**Calculated bulk modulus and Young's modulus for crystals that contain arsenic**

I ran r2SCAN+D3(BJ) calculations in VASP 6.6.1 for 12 crystals that contain arsenic, and the table gives their bulk modulus and Young's modulus.

```
crystal      structure  bulk modulus (GPa)  Young's modulus (GPa)
In2SbAs          P-4m2                  52                     63
Al3BSb2As2        Amm2                  73                    111
Al3GaSb2As2       Amm2                  66                     97
Ga2SbAs          P-4m2                  64                    100
Cd2AsPSe6           R3                  28                     40
InAs          wurtzite                  59                     74
In3SbAsP          Imm2                  58                     71
CdAsSe3            R-3                  28                     40
Al3InSb2As2       Amm2                  63                     87
SbAsTe3           C2/m                  31                     49
B2SbAs           P-4m2                 123                    255
Al2SbAs          P-4m2                  67                     96
```

Along B2SbAs 255 GPa, Al2SbAs 96 GPa, Ga2SbAs 100 GPa, In2SbAs 63 GPa, where one element moves down its group, the Young's modulus follows no steady trend. The bulk modulus and the Young's modulus tend to move together in this set: crystals with a higher bulk modulus usually have a higher Young's modulus.

An exception to this is Al2SbAs. Its bulk modulus (67 GPa) is higher than that of Ga2SbAs (64 GPa), yet its Young's modulus (96 GPa) is lower than the 100 GPa of Ga2SbAs. The 9 crystals that contain antimony have a mean Young's modulus of 103 GPa, the others a mean of 51 GPa.

Not all of these crystals are known to be makeable, and some exist only on paper. Calculations like these do not settle that.